**Calculated mean nearest-neighbour distance, density and band gap for crystals of space group P4/mmm that contain fluorine**

Calculations with PBEsol in Quantum ESPRESSO provide the mean nearest-neighbour distance, density and band gap of the 9 crystals of space group P4/mmm that contain fluorine compiled below. Unlike the other quantities, the mean atomic mass is obtained from the formula rather than from the calculations.

```json
[
  {"crystal": "NbSF2", "mean nearest-neighbour distance (Å)": 2.105, "density (g/cm³)": 3.520, "band gap (eV)": 0.000, "mean atomic mass (u)": 41},
  {"crystal": "TaSF2", "mean nearest-neighbour distance (Å)": 2.101, "density (g/cm³)": 5.455, "band gap (eV)": 0.000, "mean atomic mass (u)": 63},
  {"crystal": "ScAgF4", "mean nearest-neighbour distance (Å)": 2.157, "density (g/cm³)": 3.763, "band gap (eV)": 2.307, "mean atomic mass (u)": 38},
  {"crystal": "Rb2BaZnF6", "mean nearest-neighbour distance (Å)": 2.346, "density (g/cm³)": 3.991, "band gap (eV)": 3.940, "mean atomic mass (u)": 49},
  {"crystal": "Rb2SrZnF6", "mean nearest-neighbour distance (Å)": 2.288, "density (g/cm³)": 4.145, "band gap (eV)": 4.479, "mean atomic mass (u)": 44},
  {"crystal": "Rb2MgZnF6", "mean nearest-neighbour distance (Å)": 2.203, "density (g/cm³)": 4.572, "band gap (eV)": 4.500, "mean atomic mass (u)": 37},
  {"crystal": "Rb2CaZnF6", "mean nearest-neighbour distance (Å)": 2.249, "density (g/cm³)": 4.133, "band gap (eV)": 4.734, "mean atomic mass (u)": 39},
  {"crystal": "CsKF2", "mean nearest-neighbour distance (Å)": 2.838, "density (g/cm³)": 3.782, "band gap (eV)": 5.054, "mean atomic mass (u)": 53},
  {"crystal": "CsRbF2", "mean nearest-neighbour distance (Å)": 2.896, "density (g/cm³)": 4.368, "band gap (eV)": 5.181, "mean atomic mass (u)": 64}
]
```

Crystals with a larger mean nearest-neighbour distance tend to have a larger band gap. The tendency does not hold for Rb2BaZnF6 relative to Rb2MgZnF6: with 2.346 Å against 2.203 Å, Rb2BaZnF6 has the larger mean nearest-neighbour distance, but its band gap of 3.940 eV is smaller than that of Rb2MgZnF6, 4.500 eV. Replacing one element by its heavier group homologue, as in Rb2MgZnF6 4.500 eV, Rb2CaZnF6 4.734 eV, Rb2SrZnF6 4.479 eV, Rb2BaZnF6 3.940 eV, changes the band gap in no single direction.